Calculated distance to the site's neighbours and maximum gap near the Fermi level of point defects in crystals that contain lead

With PBEsol in the unnamed code, the distance to the site's neighbours and maximum gap near the Fermi level were calculated for 17 point defects in crystals that contain lead. The table collects the results.

| crystal | crystal structure | defect | mean distance to neighbours (Å) | max. gap near the Fermi level (eV) |
|---|---|---|---|---|
| WPb2O5 | C2/m | Ta-doped, cell of 32 atoms | 1.86 | 2.81 |
| PbO2 | Pa-3 | 25% Ge | 1.94 | 1.33 |
| MgPb5Se4S2 | C2/m | Sn-doped, cell of 48 atoms | 3.02 | 0.47 |
| Pb2SeS | P4/mmm | 25% I | 3.18 | 0.34 |
| PbSe | rock salt | 12.5% Hf | 2.70 | 0.59 |
| MgZr2PbS6 | Pmm2 | Ta-doped, cell of 30 atoms | 2.40 | 1.23 |
| PbTiO3 | P4mm | Hf-doped, cell of 40 atoms | 2.24 | 2.34 |
| MgPbO3 | R3c | 12.5% Ag | 2.24 | 0.93 |
| CaMo2PbO8 | I-4 | V-doped, cell of 24 atoms | 1.73 | 2.17 |
| BaTaAlPbO6 | F-43m | Cl-doped, cell of 30 atoms | 2.51 | 2.94 |
| Pb3SeS2 | P-3m1 | 8.33% Sb | 2.86 | 0.29 |
| Pb3O4 | Pbam | Ga-doped, cell of 28 atoms | 2.31 | 0.86 |
| WPbO4 | I4_1/a | P-doped, cell of 24 atoms | 2.29 | 1.15 |
| PbS | rock salt | 3.7% Mg | 2.72 | 0.31 |
| SnPb4Se5 | R-3m | In-doped, cell of 30 atoms | 2.93 | 0.31 |
| Pb6Te2Se3S | P3m1 | Li-doped, cell of 36 atoms | 2.96 | 0.50 |
| Pb2TeSe | P-1 | P-doped, cell of 32 atoms | 2.92 | 0.34 |

Crystals with a larger maximum gap near the Fermi level mostly have a smaller distance to the site's neighbours, though not every pair follows this. One exception is Cl-doped BaTaAlPbO6: its maximum gap near the Fermi level is larger than that of MgPbO3 with 12.5% Ag (2.94 eV against 0.93 eV), yet its distance to the site's neighbours is larger, at 2.51 Å against 2.24 Å. At the top end of the maximum gap near the Fermi level range stands Cl-doped BaTaAlPbO6 with 2.94 eV. The bottom end is Pb3SeS2 with 8.33% Sb with 0.29 eV. The 8 crystals that contain oxygen have a mean maximum gap near the Fermi level of 1.82 eV. For the others, the mean is 0.49 eV.